**Minimum optical phonon frequency and elastic constant C44 across a set of crystals of space group Pm-3m**

These 12 crystals of space group Pm-3m are listed with their minimum optical phonon frequency and elastic constant C44, which we calculated with MACE-MPA-0 in MACE.

| crystal | min. optical phonon at Γ (cm⁻¹) | C44 (GPa) |
|---|---|---|
| TiFe3N | 89.5 | 86 |
| Co3HgC | 114.5 | 73 |
| ZnFe3N | 109.7 | 79 |
| Sr3SiO | 61.0 | 37 |
| BaB6 | 186.4 | 106 |
| Hf4O | 80.0 | 80 |
| SrEu3O4 | 94.6 | 58 |
| Cr4CN3 | -134.9 | 69 |
| Ti3TaC4 | 183.1 | 195 |
| HfTa3C4 | 131.8 | 204 |
| Sr4SeS3 | 70.2 | 25 |
| Hf3NbO8 | -228.7 | 56 |

The elastic constant C44 spans from Sr4SeS3, at 25 GPa, to HfTa3C4, at 204 GPa. As the minimum optical phonon frequency goes up, the elastic constant C44 mostly goes up with it. Take Co3HgC and TiFe3N: the minimum optical phonon frequency is higher for Co3HgC (114.5 cm⁻¹ against 89.5 cm⁻¹), but the elastic constant C44 is lower (73 GPa against 86 GPa).

In this table, a negative phonon frequency stands for an imaginary one. An imaginary frequency means the structure is not stable in this form.